For 12 crystals that contain selenium, the table gives the band gaps. These values come from calculations with HSE06, carried out in VASP. The structures used here were not relaxed with the same method. They had been relaxed earlier with r2SCAN. The mean atomic mass comes straight from the formula and is not an outcome of the calculations.

| crystal | structure | mean atomic mass (u) | band gap (eV) |
|---|---|---|---|
| Hg2SeS | Pmmn | 128 | 0.00 |
| Hg7SeS6 | Imm2 | 120 | 0.24 |
| WSe3 | ReO3 type | 105 | 0.00 |
| Cd4TeSeS2 | Cm | 90 | 1.33 |
| CdCu2SnSe4 | I-42m | 84 | 0.63 |
| In4Cu2AsPSe4 | C222 | 84 | 0.64 |
| Ga2CdSe4 | I-4 | 81 | 2.42 |
| LiTaCu2Se4 | P-42m | 79 | 2.42 |
| ZnSe | wurtzite | 72 | 2.49 |
| TiSn3Se4S4 | Cm | 71 | 0.76 |
| MgCdSeS | Pmm2 | 62 | 2.64 |
| VCu3Se2S2 | Cmm2 | 58 | 1.89 |

The band gap and the mean atomic mass tend to run against each other. Where the band gap is larger, the mean atomic mass is mostly lower. The tendency does not always hold. For Ga2CdSe4 the band gap is 2.42 eV, for TiSn3Se4S4 it is 0.76 eV. The mean atomic mass of Ga2CdSe4 is 81 u, which is higher than the 71 u of TiSn3Se4S4.